### A computational survey of Fermi velocity and maximum atomic spin moment in crystals that contain cobalt

Using GPAW at the WC level, we have calculated the Fermi velocity and maximum atomic spin moment of 7 crystals that contain cobalt. The results are collected in the table below. The crystal structures had previously been relaxed with PBE.

| crystal | mean Fermi velocity (×10⁵ m/s) | max. spin moment of an atom (μB) |
|---|---|---|
| TiFeCoNi (P4mm) | 1.92 | 2.1 |
| CoPt (CsCl type) | 2.42 | 1.9 |
| FeCo2Si (Heusler) | 2.55 | 2.7 |
| AlCoAgPt (P4mm) | 2.69 | 1.1 |
| CoRh (R-3m) | 3.44 | 1.8 |
| Al2CoRh (P4/mmm) | 3.57 | 0.3 |
| FeCoCuPb (F-43m) | 4.27 | 2.8 |

Comparison of the Fermi velocity with the maximum atomic spin moment reveals no consistent trend across these crystals. Across the table, the maximum atomic spin moment spans from 0.3 μB in Al2CoRh up to 2.8 μB in FeCoCuPb. A mean maximum atomic spin moment of 2.5 μB is obtained for the 3 crystals that contain iron, as opposed to 1.3 μB for the rest of the set.